**Calculated formation energy, volume per atom and density of crystals that contain zirconium**

For 9 crystals that contain zirconium, the formation energy, volume per atom and density were calculated with MACE-MPA-0 using MACE and are given below. The mean atomic mass listed in the table is obtained from the formula alone. These results do not indicate whether every crystal listed can be made, and some of the crystals exist only on paper.

| crystal | mean atomic mass (u) | formation energy (eV/atom) | volume per atom (Å³) | density (g/cm³) |
|---|---|---|---|---|
| ZrSi3O8 (P2/m) | 25 | −2.8321 | 9.225 | 4.55 |
| ZrTa3C4 (Pm-3m) | 85 | −0.7274 | 11.578 | 12.23 |
| ZrTi2GeO8 (I-4m2) | 32 | −2.6614 | 12.060 | 4.45 |
| ZrO2 (P2_1/c) | 41 | −3.5271 | 12.309 | 5.54 |
| ZrHf2NbPb4O12 (I4/mmm) | 78 | −2.5248 | 14.354 | 9.03 |
| PbZrO3 (Pnma) | 69 | −2.5883 | 14.625 | 7.87 |
| Zr2TiTaSi8 (P2) | 53 | −0.5016 | 15.273 | 5.76 |
| Zr2TaAlW4 (P4/mmm) | 141 | 0.1906 | 17.595 | 13.28 |
| Sr3Zr3In2C2 (P-4m2) | 79 | −0.0571 | 24.059 | 5.45 |

The formation energy ranges from −3.5271 eV/atom for ZrO2 to 0.1906 eV/atom for Zr2TaAlW4. A general tendency is observed for the mean atomic mass and the formation energy to rise together. The tendency is not followed by ZrHf2NbPb4O12 and Zr2TiTaSi8. Although the mean atomic mass of ZrHf2NbPb4O12 is higher (78 u against 53 u), its formation energy is lower than that of Zr2TiTaSi8 (−2.5248 eV/atom against −0.5016 eV/atom). Nearly equal mean atomic mass (78 u for ZrHf2NbPb4O12, 79 u for Sr3Zr3In2C2) does not imply similar formation energy here, as the values of −2.5248 eV/atom and −0.0571 eV/atom show. For the 5 crystals that contain oxygen, the mean formation energy amounts to −2.8267 eV/atom. For all others it is −0.2739 eV/atom.